Below are calculated band gap, electron affinity and ionisation energy for 8 films that contain aluminium. Method: PBE, program: ABINIT. The geometries used here were relaxed with PBEsol first.

| crystal | crystal structure | film | band gap (eV) | electron affinity (eV) | ionisation energy (eV) |
|---|---|---|---|---|---|
| Al3InO6(0001) | – | 9 Å, In at the surface | 2.1 | 2.4 | 4.52 |
| Al2Si2O7(001) | C2/c | 8.8 Å | 4.8 | 2.1 | 6.91 |
| AlGa2P3(11-20) | P3m1 | 7.7 Å | 1.3 | 4.2 | 5.50 |
| AlP(110) | zinc blende | 5.8 Å | 0.4 | 5.2 | 5.58 |
| AlH3(010) | Pnnm | 3.7 Å | 3.2 | 2.9 | 6.19 |
| Sc5AlN6(10-10) | P31m | 5.4 Å | 0.9 | 2.1 | 3.02 |
| Al2O3(0001) | R-3c | 10.8 Å | 4.9 | 1.7 | 6.57 |
| AlN(110) | zinc blende | 18.6 Å | 2.8 | 2.8 | 5.66 |

- Of all the crystals here, AlP(110) has the smallest band gap, 0.4 eV, and Al2O3(0001) the largest, 4.9 eV.
- On the whole, band gap goes up with ionisation energy: where the ionisation energy is higher, the band gap tends to be larger too.
- AlP(110) and Al3InO6(0001) go against this. AlP(110) has the higher ionisation energy of the two (5.58 eV against 4.52 eV), yet its band gap is smaller: 0.4 eV against 2.1 eV.
- 3 of the crystals contain oxygen. Their band gap averages 3.9 eV, while the others come to 1.7 eV.